Using UPET 0.3.1 with PET-OMat-S, we calculated the substitution energy, distance to the site's neighbours and change in volume per atom of 13 bismuth-doped crystals, and the results are collected in the table.

```
crystal,crystal structure,defect,substitution energy (eV),mean distance to neighbours (Å),change in volume (%)
Sr2As,I4/mmm,"Bi-doped, cell of 30 atoms",0.513,3.5135,1.886
Cu2HgSiTe4,I-42m,"Bi-doped, cell of 40 atoms",0.869,3.0606,1.370
SiGe3Sn2N8,Pm,"Bi-doped, cell of 28 atoms",3.067,2.1575,1.571
ScAuSn,half-Heusler,"Bi-doped, cell of 24 atoms",0.801,2.9117,1.209
Nb2C,CdI2 type,"Bi-doped, cell of 27 atoms",4.258,2.5627,1.789
HfTi3O8,Immm,"Bi-doped, cell of 36 atoms",6.875,2.2273,3.769
NiSi,P2_13,"Bi-doped, cell of 32 atoms",2.912,2.8065,6.780
PbSe2,I4/mcm,"Bi-doped, cell of 24 atoms",0.999,2.7184,1.829
HfSi5N8,Pm,"Bi-doped, cell of 42 atoms",7.049,2.1592,3.575
Zn3SeS2,P3m1,"Bi-doped, cell of 24 atoms",2.984,2.6439,2.831
Pb5Se3S2,C2/m,"Bi-doped, cell of 30 atoms",0.682,2.9501,0.052
Si5Ge7,P3m1,"Bi-doped, cell of 36 atoms",1.163,2.7309,2.579
Ti2VCN2,P-3m1,"Bi-doped, cell of 24 atoms",7.359,2.3101,7.855
```

As a rule, though not always, the entries with a larger change in volume per atom also show a higher substitution energy. Consider Bi-doped Sr2As and Bi-doped Cu2HgSiTe4. Although the change in volume per atom of Bi-doped Sr2As is larger (1.886 % against 1.370 %), its substitution energy is lower: 0.513 eV against 0.869 eV. Bi-doped NiSi is another exception: its change in volume per atom is larger than that of Bi-doped Nb2C (6.780 % vs. 1.789 %), yet its substitution energy is lower (2.912 eV vs. 4.258 eV). Bi-doped Ti2VCN2 has the largest change in volume per atom in the table, at 7.855 %, and Bi-doped Pb5Se3S2 the smallest, at 0.052 %. Mean change in volume per atom: 4.334 % for the 3 crystals that contain nitrogen, 2.409 % for the others.

Each defect is neutral, and its energy assumes atoms exchanged with the pure elements.